Each of the 20 cadmium vacancies in crystals that contain sulfur in the table was calculated with Stillinger-Weber in LAMMPS 22 Jul 2025, and the rows give the resulting outward shift of the neighbours and maximum shift of a host atom.

```
crystal,crystal structure,defect,mean outward shift of neighbours (Å),max. shift of a host atom (Å)
Zn5Cd5Te8S2,Cm,"Cd vacancy (site 4 of 5), cell of 39 atoms",-0.51,0.57
Cd2SeS,P-4m2,"Cd vacancy (next to 4 Se), cell of 23 atoms",-0.50,0.51
ZnCd2S3,Imm2,"Cd vacancy, cell of 29 atoms",-0.47,0.49
ZnCd5Te5S,P3m1,"Cd vacancy (site 3 of 5), cell of 35 atoms",-0.35,0.49
ZnCd3S4,P-42m,"Cd vacancy (site 2 of 2), −0.5% biaxial strain in the (001) plane, cell of 31 atoms",-0.46,0.46
Zn3Cd2Se4S,R3m,"Cd vacancy (next to 4 Se), cell of 29 atoms",-0.30,0.42
Zn2CdS3,P3m1,"Cd vacancy (site 1 of 2), cell of 35 atoms",-0.27,0.40
Zn2Cd2SeS3,Pmm2,"Cd vacancy (next to 2 S and 2 Se), cell of 31 atoms",-0.17,0.37
Cd2TeS,P3m1,"Cd vacancy (next to 3 S and 1 Te), cell of 35 atoms",0.10,0.16
Cd3TeSeS,P3m1,"Cd vacancy (next to 3 S and 1 Se), cell of 23 atoms",0.07,0.09
Cd6SeS5,Cm,"Cd vacancy (site 3 of 6), cell of 35 atoms",0.00,0.06
ZnCd6S7,R3,"Cd vacancy (site 2 of 2), cell of 27 atoms",-0.01,0.05
Cd5Se2S3,R3m,"Cd vacancy (site 2 of 5), cell of 29 atoms",0.03,0.04
Cd3Se2S,Cm,"Cd vacancy (site 1 of 6), cell of 35 atoms",-0.01,0.04
Cd4TeSeS2,R3m,"Cd vacancy (next to 1 S and 3 Se), cell of 31 atoms",0.00,0.03
ZnCdSeS,P3m1,"Cd vacancy (next to 3 S and 1 Se), cell of 31 atoms",-0.02,0.03
Cd5Se4S,Imm2,"Cd vacancy (next to 4 Se), cell of 29 atoms",-0.02,0.02
ZnCd5Se3S3,P3m1,"Cd vacancy (site 1 of 5), cell of 35 atoms",0.01,0.02
Cd5SeS4,R3m,"Cd vacancy (site 4 of 5), cell of 29 atoms",0.01,0.02
CdHgS2,R3m,"Cd vacancy, cell of 27 atoms",0.00,0.01
```

Of all crystals in the table, the Cd vacancy in Cd2TeS has the largest outward shift of the neighbours, at 0.10 Å, and the Cd vacancy in Zn5Cd5Te8S2 the smallest, at -0.51 Å. Crystals with a larger maximum shift of a host atom tend to have a smaller outward shift of the neighbours.

The maximum shift of a host atom of the Cd vacancy in Cd2TeS is larger than that of the Cd vacancy in Cd5Se4S, 0.16 Å compared with 0.02 Å, and still its outward shift of the neighbours is larger: 0.10 Å for the Cd vacancy in Cd2TeS, -0.02 Å for the Cd vacancy in Cd5Se4S. For the 10 crystals that contain zinc, the outward shift of the neighbours averages -0.26 Å. The others average -0.03 Å.